## Results for crystals that contain lead: density, elastic constant C44 and maximum zone-centre phonon frequency without LO shift

For 13 crystals that contain lead, the density, elastic constant C44 and maximum zone-centre phonon frequency without LO shift given here were obtained from calculations with SevenNet-0, performed in SevenNet.

| crystal | structure | density (g/cm³) | C44 (GPa) | max. phonon at Γ, no LO shift (cm⁻¹) |
|---|---|---|---|---|
| CoHgPb4 | I422 | 11.613 | 3.33 | 154.20 |
| InFe2Co4Pb | R-3m | 10.219 | 28.87 | 207.02 |
| NbAlPb2O6 | P4/mmm | 8.255 | 87.72 | 657.85 |
| Pb2SbF | P4/mmm | 8.123 | 11.72 | 87.74 |
| ZnPb2Te3 | P-3m1 | 7.647 | 12.55 | 120.92 |
| ZnPbTe2 | R-3m | 7.457 | 12.57 | 109.63 |
| Fe2SnPbO6 | P4/mmm | 7.439 | 32.08 | 545.33 |
| CdPbSeS | R3m | 7.095 | 21.40 | 206.87 |
| Ba2Zr3PbO9 | P4/mmm | 6.535 | 67.27 | 735.70 |
| Pb6TeSe5 | P3m1 | 6.332 | 6.72 | 130.92 |
| SrTi2PbO6 | I4mm | 6.238 | 59.61 | 782.27 |
| Cd3PbSe4 | R3m | 5.566 | 5.72 | 175.88 |
| Cs2HgPbBr6 | P4/mmm | 4.778 | 4.84 | 133.67 |

The highest elastic constant C44 in the table belongs to NbAlPb2O6, with 87.72 GPa. The lowest elastic constant C44 is that of CoHgPb4, with 3.33 GPa. The elastic constant C44 and the maximum zone-centre phonon frequency without LO shift vary largely in the same direction: a higher elastic constant C44 usually coincides with a higher maximum zone-centre phonon frequency without LO shift. One deviation concerns Pb2SbF and CoHgPb4. The elastic constant C44 is higher for Pb2SbF, at 11.72 GPa against 3.33 GPa, but the maximum zone-centre phonon frequency without LO shift of Pb2SbF, 87.74 cm⁻¹, is lower than that of CoHgPb4, 154.20 cm⁻¹.

Computations of this nature leave open whether every one of these crystals can be produced, and a number of them remain theoretical.